I ran 7 crystals that contain bismuth through VASP at the optB88-vdW level. The table gives their density, band gap and volume per atom.

```
crystal    structure  density (g/cm³)  band gap (eV)  volume per atom (Å³)
PdBi2         I4/mmm           11.461            0.0                  25.3
NiBi       NiAs type           11.168            0.0                  19.9
Ge2BiSbS5       P3m1            5.015            0.6                  23.4
Bi2SO2          Pnnm            8.842            0.8                  18.1
Li2NbBiO6         R3            5.710            1.4                  12.0
Ba2ScBiO6        R-3            6.923            1.6                  15.0
Pb2Bi2O7       Fd-3m            9.391            1.6                  15.2
```

Crystals with a larger volume per atom mostly have a smaller band gap. It's a tendency, not a rule. Compare Pb2Bi2O7 with Li2NbBiO6. Pb2Bi2O7 has a larger volume per atom (15.2 Å³ against 12.0 Å³). Its band gap, though, is larger: 1.6 eV against 1.4 eV.